Calculated work function and mean nearest-neighbour distance of sheets that contain tellurium

With LDA in SIESTA, the work function and mean nearest-neighbour distance were calculated for 7 sheets that contain tellurium, and the table collects the results.

```
crystal                  form  work function (eV)  mean nearest-neighbour distance (Å)
PtTe                 2 layers                4.76                                2.617
MoTeSe           single layer                4.80                                2.592
HfTe5            single layer                4.85                                2.888
CoTe2    parallel, Te over Co                4.91                                2.515
HfSiTe           single layer                4.92                                2.727
ZrSiTe           single layer                4.96                                2.755
PtTeSe           single layer                5.02                                2.600
```

Of the crystals listed, HfTe5 has the largest mean nearest-neighbour distance, at 2.888 Å, and CoTe2 the smallest mean nearest-neighbour distance, at 2.515 Å. Across these crystals, the work function gives no clear indication of the mean nearest-neighbour distance.